Calculations with r2SCAN+rVV10, performed in VASP, provide the volume per atom and Fermi velocity of the 13 crystals that contain nitrogen gathered in the following table. The column for mean atomic mass is derived from the chemical formula rather than from the calculations.

\begin{tabular}{lrrrr}
\hline
crystal & structure & mean atomic mass (u) & volume per atom (Å³) & mean Fermi velocity (×10⁵ m/s) \\
\hline
BN & WC type & 12.4 & 5.863 & 9.193 \\
VN & rock salt & 32.5 & 8.638 & 4.415 \\
CrMoCN & P3m1 & 43.5 & 9.209 & 4.091 \\
HfSiN2 & P4/mmm & 58.6 & 10.998 & 7.713 \\
NbN & NiAs type & 53.5 & 11.027 & 4.220 \\
ZrTaCN & R3m & 74.5 & 11.634 & 7.686 \\
ZrHfCN & P3m1 & 73.9 & 12.241 & 5.576 \\
TaN & wurtzite & 97.5 & 12.942 & 2.441 \\
ZnAgN & half-Heusler & 62.4 & 13.230 & 2.614 \\
TaN & zinc blende & 97.5 & 13.252 & 3.730 \\
ScBN2 & Cmm2 & 20.9 & 13.375 & 3.003 \\
AuN2 & Fmmm & 75.0 & 14.968 & 3.980 \\
Ba2N & R-3m & 96.2 & 34.680 & 3.108 \\
\hline
\end{tabular}

Of all entries, BN shows the highest Fermi velocity and TaN (wurtzite) the lowest. A larger volume per atom generally goes along with a lower Fermi velocity in this set.

Among the departures from this tendency is AuN2. Its volume per atom of 14.968 Å³ exceeds the 12.942 Å³ of TaN (wurtzite), whereas its Fermi velocity (3.980 ×10⁵ m/s) is higher than the 2.441 ×10⁵ m/s found for TaN (wurtzite). Consider HfSiN2 and NbN: their volumes per atom nearly coincide (10.998 Å³ and 11.027 Å³), whereas the Fermi velocity is 7.713 ×10⁵ m/s for the former and 4.220 ×10⁵ m/s for the latter.